# Crystals that contain antimony: densities of states near the Fermi level

The densities of states near the Fermi level in this table come from LAK calculations in VASP and cover 12 crystals that contain antimony. Before these calculations, the structures had been relaxed with LDA. The mean atomic mass column comes from the chemical formula alone.

\begin{tabular}{lrrr}
\hline
crystal & structure & mean atomic mass (u) & DOS within 0.2 eV of the Fermi level (states/eV per atom) \\
\hline
In3Cu3Sb2 & Pmm2 & 97 & 0.410 \\
In4Sb3N & Amm2 & 105 & 0.247 \\
Cu3Pd3Sb2 & Pmm2 & 94 & 0.370 \\
GaB2SbN2 & P3m1 & 40 & 0.132 \\
Ga5Sb4As & P4/mmm & 91 & 0.435 \\
PdSnSb2 & R3m & 117 & 0.367 \\
NiSnSb2 & R3m & 105 & 0.590 \\
Au5Sb & R32 & 184 & 0.259 \\
Ga4Sb3N & Amm2 & 82 & 0.235 \\
Cu3Au3Sb2 & Pmm2 & 128 & 0.296 \\
Cu3Ag3Sb2 & Pmm2 & 95 & 0.244 \\
Ni3Cu3Sb2 & Pmm2 & 76 & 0.505 \\
\hline
\end{tabular}

- Density of states near the Fermi level ranges from 0.132 states/eV per atom for GaB2SbN2 up to 0.590 states/eV per atom for NiSnSb2.
- Density of states near the Fermi level does not follow mean atomic mass in any obvious way in these data.
- For the crystals that contain nitrogen, 3 in all, the density of states near the Fermi level averages 0.205 states/eV per atom. For the remaining ones it averages 0.386 states/eV per atom.